**Table of volumes per atom for crystals of space group Cm**

Calculated volumes per atom of 11 crystals of space group Cm. Method PBE+D3(BJ), program CP2K 2026.2. The mean atomic mass is not calculated but taken from the formula.

| crystal | volume per atom (Å³) | mean atomic mass (u) |
|---|---|---|
| BiSb3Te4Se2 | 30.9 | 124.3 |
| In5SbAs3P | 29.4 | 95.2 |
| AlInTlAs3 | 27.2 | 95.2 |
| Al3In2SbAs4 | 26.1 | 73.2 |
| GaIn4As2P3 | 25.8 | 77.2 |
| AlInAuAs3 | 25.2 | 93.9 |
| Ga3In2As3P2 | 24.1 | 72.6 |
| In5AsP3N | 24.0 | 75.6 |
| InBi2SbS6 | 23.7 | 84.7 |
| Ga3BSbAs3 | 21.9 | 70.8 |
| GaB3As2N2 | 13.0 | 35.0 |

BiSb3Te4Se2 tops the table in volume per atom with 30.9 Å³, and GaB3As2N2 comes last with 13.0 Å³. Where volume per atom is larger, mean atomic mass is mostly higher as well. Against the trend, Al3In2SbAs4 has a larger volume per atom than InBi2SbS6, 26.1 Å³ against 23.7 Å³, while its mean atomic mass of 73.2 u is lower than the 84.7 u of InBi2SbS6. The 4 crystals that contain gallium have a mean volume per atom of 21.2 Å³, the others 26.6 Å³. These calculations do not show whether all of these crystals can be made. Some exist only on paper.